### Table of films with (11-20) faces that contain arsenic with electron affinity, band gap and surface energy

What follows is a table of 15 films with (11-20) faces that contain arsenic. The electron affinity, band gap and surface energy in it were calculated at the PBEsol level with the unnamed code.

\begin{tabular}{lrrrrr}
\hline
crystal & crystal structure & film & electron affinity (eV) & band gap (eV) & surface energy (J/m²) \\
\hline
SrMg2As2(11-20) & P-3m1 & 8.8 Å & 3.083 & 1.199 & 0.84 \\
RbPb2AsBr2(11-20) & P-6m2 & 8.6 Å & 3.311 & 0.711 & 0.27 \\
SrCuAs(11-20) & P6\_3/mmc & 6.3 Å & 3.616 & 0.159 & 1.04 \\
GaInSbAs(11-20) & P3m1 & 4.3 Å & 3.737 & 1.487 & 0.43 \\
GaInBiAs(11-20) & R3m & 8.8 Å & 3.885 & 0.559 & 0.44 \\
GaInAs2(11-20) & R3m & 8.3 Å & 3.941 & 1.025 & 0.56 \\
Ga2In3As3P2(11-20) & R3m & 8.2 Å & 3.975 & 1.099 & 0.57 \\
In3AsP2(11-20) & P3m1 & 8.4 Å & 4.003 & 1.122 & 0.61 \\
Al2Ga3As5(11-20) & R3m & 8.0 Å & 4.186 & 0.948 & 0.73 \\
Ga5AsP4(11-20) & R3m & 7.8 Å & 4.212 & 1.065 & 0.82 \\
Al4GaSbAs4(11-20) & R3m & 8.2 Å & 4.277 & 0.845 & 0.70 \\
Ga3As2P(11-20) & P3m1 & 9.9 Å & 4.319 & 0.724 & 0.74 \\
AlGa2SbAs2(11-20) & P3m1 & 10.3 Å & 4.340 & 0.529 & 0.62 \\
In2AsN(11-20) & R3m & 7.7 Å & 4.500 & 0.332 & 0.38 \\
Ga4InAs5(11-20) & R3m & 6.1 Å & 4.782 & 0.219 & 0.66 \\
\hline
\end{tabular}

- Of all the entries, RbPb2AsBr2(11-20) has the lowest surface energy (0.27 J/m²), while SrCuAs(11-20) has the highest (1.04 J/m²).
- For these crystals, knowing the electron affinity doesn't tell you much about the surface energy.
- Averaged over the 7 crystals that contain indium, the surface energy comes to 0.52 J/m², compared with 0.72 J/m² for the remaining ones.